We calculated the volume per atom and minimum direct gap of 12 crystals of three elements with PBEsol+U, using VASP. The results are shown in the table below.

```
crystal         structure  volume per atom (Å³)  minimum direct gap (eV)
SrTiO3             I4/mcm                  12.1                      2.3
LiZnAs       half-Heusler                  16.8                      0.9
WMoO6               Fm-3m                  13.7                      0.3
CaBe3O4             I-42m                   8.6                      5.0
VCu3Te4             P-43m                  25.0                      0.9
SrTiO3   cubic perovskite                  12.1                      2.5
CaTiO3   cubic perovskite                  11.6                      2.7
FeAsI              Pmn2_1                  19.0                      0.9
Zr3HfO8              Cmmm                  12.6                      3.6
VCu3Se4             P-43m                  21.5                      1.4
SrZrO3             I4/mcm                  13.7                      3.7
SrSnO3             I4/mcm                  13.3                      1.8
```

The minimum direct gap spans a range from 0.3 eV for WMoO6 up to 5.0 eV for CaBe3O4. These are the smallest and largest values in the table. In this table, a larger volume per atom mostly comes with a smaller minimum direct gap. We should read this as a tendency, since not every pair of crystals follows it. One exception is given by SrZrO3 and SrTiO3 (I4/mcm), with values of volume per atom of 13.7 Å³ and 12.1 Å³ and values of minimum direct gap of 3.7 eV and 2.3 eV. Here the crystal with the larger volume per atom, SrZrO3, has the larger minimum direct gap. A second exception appears when we compare VCu3Se4 with WMoO6. The volume per atom of VCu3Se4 is 21.5 Å³, against 13.7 Å³ for WMoO6, yet its minimum direct gap of 1.4 eV is larger than the 0.3 eV of WMoO6. Taking the mean minimum direct gap over the 8 crystals that contain oxygen gives 2.7 eV. For the remaining crystals, the mean is 1.0 eV.